Computed minimum optical phonon frequency, elastic constant C11 and volume per atom of crystals that contain silver

Using UPET at the PET-MAD-S 1.6 level, we obtain the minimum optical phonon frequency, elastic constant C11 and volume per atom of 16 crystals that contain silver, listed in the table.

```
crystal	structure	min. optical phonon at Γ (cm⁻¹)	C11 (GPa)	volume per atom (Å³)
MgAg2GeSe4	I-4	23	59.2	25.804
AlAgTe2	R-3m	60	101.0	24.917
GaAg2BS4	I-4	32	101.9	18.826
Li2AlAg	F-43m	177	62.9	15.452
InCu2Ag	F-43m	107	105.3	15.413
Al12CuAgIr2	P3m1	43	167.1	15.827
Mg2AgSb	Heusler	51	51.5	20.997
ScAg2Au	Heusler	102	83.5	18.052
Ag4AsBr	R-3m	-35	50.2	22.413
Ag2ICl	P3m1	12	35.6	31.053
Cu2AgSn	F-43m	83	96.2	15.820
Zn4GaAgOs2	R-3m	53	236.4	14.082
AgAu2Sn	F-43m	71	81.2	19.199
MgAgAuSn	F-43m	47	55.3	19.214
Cu2AgPb	F-43m	71	81.2	16.928
TaAg3	Cu3Au type	95	120.6	17.213
```

Sorting by volume per atom, we find that the elastic constant C11 mostly falls as the volume per atom rises. A comparison of GaAg2BS4 and Li2AlAg runs against this tendency. GaAg2BS4 has the larger volume per atom of the two (18.826 Å³ against 15.452 Å³), while its elastic constant C11 (101.9 GPa) is higher than that of Li2AlAg (62.9 GPa). For the 3 crystals that contain magnesium, the mean elastic constant C11 is 55.3 GPa, compared with 101.8 GPa for the rest. A negative value in the frequency column marks an imaginary mode. Where such a mode appears, the structure does not remain stable in this form.